All 8 point defects in crystals that contain aluminium in the table were run with PBEsol in GPAW, and the columns give defect formation energy, maximum shift of a host atom and outward shift of the neighbours.

| crystal | crystal structure | defect | defect formation energy (eV) | max. shift of a host atom (Å) | mean outward shift of neighbours (Å) |
|---|---|---|---|---|---|
| Na3AlGeSe | Ima2 | Al vacancy, cell of 23 atoms | 0.956 | 1.0 | -0.09 |
| GaAlAs2 | Cm | As vacancy (site 1 of 4), −0.8% biaxial strain in the (100) plane, cell of 31 atoms | 3.144 | 0.5 | -0.18 |
| Na3AlP2 | Ibam | Al vacancy, cell of 23 atoms | 4.352 | 0.3 | 0.12 |
| SrAlGeH | P3m1 | Al vacancy, cell of 35 atoms | 2.697 | 0.9 | 0.92 |
| AlGa2As3 | Cmc2_1 | Ga-on-Al antisite, cell of 24 atoms | 0.261 | 0.0 | 0.01 |
| Al2In2SbAs3 | R3m | In-on-Sb antisite, cell of 32 atoms | 0.759 | 0.2 | -0.03 |
| Al6CuPt | P4/mmm | Cu vacancy, cell of 31 atoms | 0.501 | 0.1 | -0.03 |
| Al5As4P | R3m | P-on-As antisite (site 3 of 4), cell of 40 atoms | -0.268 | 0.1 | -0.06 |

The largest maximum shift of a host atom in the table belongs to the Al vacancy in Na3AlGeSe at 1.0 Å, and the smallest to the Ga-on-Al antisite in AlGa2As3 at 0.0 Å. There is a tendency for maximum shift of a host atom and defect formation energy to rise together: where the maximum shift of a host atom is larger, the defect formation energy is usually higher too. Against the tendency, the Al vacancy in Na3AlGeSe and the Al vacancy in Na3AlP2 stand the other way round in defect formation energy: the Al vacancy in Na3AlGeSe has the larger maximum shift of a host atom (1.0 Å vs. 0.3 Å), but a defect formation energy of 0.956 eV, which is lower than 4.352 eV. For the 4 entries that contain arsenic, the mean maximum shift of a host atom comes to 0.2 Å. The remaining crystals average 0.6 Å. Each defect is neutral, and the energies assume atoms are exchanged with the pure elements.